The table holds calculated formation energy, maximum zone-centre phonon frequency without LO shift, shear modulus and Poisson's ratio. It covers 9 crystals of two elements. The method is MACE-MPA-0, and the program is MACE.

```
crystal,structure,formation energy (eV/atom),"max. phonon at Γ, no LO shift (cm⁻¹)",shear modulus (GPa),Poisson's ratio
Ir6Ru,C2/m,-0.02,181.56,238,0.2670
YN,rock salt,-1.75,198.04,121,0.1953
CoNi3,Cmmm,0.01,283.39,106,0.2917
TiAl3,Cu3Au type,-0.39,326.81,66,0.2570
PdPt,P4/mmm,-0.03,190.04,59,0.3672
Th2Zn17,R-3m,-0.22,217.23,48,0.2748
AlSb,wurtzite,-0.17,277.75,24,0.2966
TiNi,CsCl type,-0.35,171.21,21,0.4269
CdO,wurtzite,-1.14,422.27,18,0.4060
```

The shear moduli mostly run against the Poisson's ratios. A crystal with a higher Poisson's ratio usually has a lower shear modulus. Compare Ir6Ru with YN. The Poisson's ratio of Ir6Ru, 0.2670, is higher than the 0.1953 of YN. The shear modulus of Ir6Ru, 238 GPa, is higher than the 121 GPa of YN. This goes against the tendency. The Poisson's ratio ranges from 0.1953 for YN to 0.4269 for TiNi.